We calculated the band gap on the k-point mesh and formation energy of 14 crystals of space group Pnma with PBE+U, running the calculations in VASP. The table gathers the results. Zero stands for any gap under 0.1 eV. We cannot tell from these calculations whether all of the crystals can be made. Some of them exist only on paper.

| crystal | gap on the k-point mesh (eV) | formation energy (eV/atom) |
|---|---|---|
| ErVO3 | 1.94 | −3.315 |
| YCrO3 | 3.14 | −3.222 |
| GdMnO3 | 0.53 | −2.980 |
| PrFeO3 | 2.86 | −2.808 |
| MnAlGeO4 | 0.26 | −2.216 |
| BeFe2O4 | 2.02 | −2.098 |
| KNa2VO3 | 0.93 | −1.929 |
| RbMnSbO4 | 1.37 | −1.903 |
| RbCrTl2O3 | 0.00 | −1.308 |
| RbCoCu2O3 | 0.91 | −1.066 |
| Gd2AuAs3 | 0.00 | −0.911 |
| CoCuAgO2 | 0.00 | −0.765 |
| EuGaBi4 | 0.00 | −0.252 |
| Gd2MoC2 | 0.00 | −0.232 |

Start by finding the ends of the range. Gd2MoC2 has the highest formation energy in the table, −0.232 eV/atom, and ErVO3 has the lowest formation energy, −3.315 eV/atom. Sort the rows by band gap on the k-point mesh and the formation energy mostly drops as you go, so a larger band gap on the k-point mesh usually means a lower formation energy.

The trend breaks for BeFe2O4 and GdMnO3: BeFe2O4 has a larger band gap on the k-point mesh (2.02 eV, against 0.53 eV for GdMnO3), but the formation energy of BeFe2O4 is higher, at −2.098 eV/atom against −2.980 eV/atom. A second case worth looking at involves RbMnSbO4 and MnAlGeO4. Here RbMnSbO4 has the larger band gap on the k-point mesh, with 1.37 eV against 0.26 eV for MnAlGeO4. Its formation energy, however, is higher, at −1.903 eV/atom compared with −2.216 eV/atom for MnAlGeO4. A mean formation energy of −2.146 eV/atom for the 11 crystals that contain oxygen stands against −0.465 eV/atom for all the others.